## The electron affinity and surface energy of films with (010) faces that contain carbon

We report the calculated electron affinity and surface energy of 9 films with (010) faces that contain carbon. All values come from PBEsol runs in GPAW.

```
crystal         crystal structure    film  electron affinity (eV)  surface energy (J/m²)
BaCSNCl(010)               P2_1/m  11.4 Å                   1.697                    0.3
Si5C3(010)                     Cm   6.4 Å                   4.769                    1.3
Si4GeC(010)                  Imm2   3.6 Å                   4.225                    1.0
Si3Ge4C(010)                   Cm   3.8 Å                   4.472                    0.7
KCSN(010)                    Pbcm   9.9 Å                   1.825                    0.2
Si2CSO(010)                    Cc   6.2 Å                   2.904                   -0.2
Sr2CN2Cl2(010)               C2/m   6.3 Å                   1.542                    0.5
Si4GeC3(010)                   Cm   8.0 Å                   4.287                    1.1
Ge7C(010)                      Cm   7.6 Å                   4.559                    0.9
```

The highest surface energy belongs to Si5C3(010) (1.3 J/m²), the lowest to Si2CSO(010) (-0.2 J/m²). A higher surface energy mostly goes with a larger electron affinity. Compared with Si2CSO(010), Sr2CN2Cl2(010) has a higher surface energy, 0.5 J/m² against -0.2 J/m², and nevertheless a smaller electron affinity, 1.542 eV against 2.904 eV.